We compute the elastic constant C12 and effective hole mass of 10 crystals that contain tellurium with PBEsol, using the unnamed plane-wave code, and collect the results in the table.

```
crystal      structure  C12 (GPa)  hole mass (mₑ)
MgZn2Hg2Te5      I-4m2       23.5            0.11
Cd5Te4Se           R3m       33.0            0.12
ZnCd4Te4Se       I-4m2       25.8            0.14
Zn2AlAgTe4       I-42m       40.7            0.22
Mg4Zn3CdTe8        R3m       30.1            0.25
In2Te5            I4/m        3.6            0.29
Mg8Te3Se4S        R-3m       32.7            0.32
KNaGa2Te4         I422       18.3            0.50
Al2CdTe4         P-42m       34.7            0.58
CaIn2Te4           I-4       16.7            1.02
```

Sorting by the elastic constant C12 leaves the effective hole mass without any clear pattern. At 1.02 mₑ, the effective hole mass of CaIn2Te4 exceeds that of every other crystal here, and at 0.11 mₑ, the effective hole mass of MgZn2Hg2Te5 falls below all the rest. For the 4 crystals that contain zinc, the mean effective hole mass is 0.18 mₑ, while the remaining crystals average 0.47 mₑ.